For 9 crystals of space group P4/mmm, minimum optical phonon frequency, elastic constant C44, Poisson's ratio and elastic constant C13 were calculated with PET-OMat-S, using UPET 0.3.1. The results are collected below.

| crystal | min. optical phonon at Γ (cm⁻¹) | C44 (GPa) | Poisson's ratio | C13 (GPa) |
|---|---|---|---|---|
| AlCo2Ir | 146.6 | 171 | 0.2747 | 178.14 |
| Ta3Al5 | 82.7 | 85 | 0.2969 | 98.62 |
| Ta2NbRu3 | 64.3 | 69 | 0.3552 | 188.27 |
| NiIrSi4 | 122.4 | 50 | 0.3816 | 144.56 |
| Ta2Cu | 38.6 | 40 | 0.3949 | 136.61 |
| SrCoNO2 | -130.4 | 37 | 0.3187 | 80.92 |
| HfSiN2 | -392.1 | 23 | 0.3475 | 102.76 |
| Cd4Te2SeS | -70.7 | 21 | 0.2945 | 32.06 |
| BaSrPCl | 45.2 | 14 | 0.2519 | 11.53 |

No crystal in the table exceeds the minimum optical phonon frequency of AlCo2Ir, 146.6 cm⁻¹, and none falls below that of HfSiN2, -392.1 cm⁻¹. For most crystals, the higher the elastic constant C44, the higher the minimum optical phonon frequency. Compare SrCoNO2 and BaSrPCl. With 37 GPa, the elastic constant C44 of SrCoNO2 is higher than the 14 GPa of BaSrPCl, yet its minimum optical phonon frequency, -130.4 cm⁻¹, is lower than 45.2 cm⁻¹. In the table, a negative phonon frequency stands for an imaginary one. Such a mode shows that the structure is unstable as given. Not every crystal here is known to exist outside calculations, and this kind of calculation does not show which ones can be made.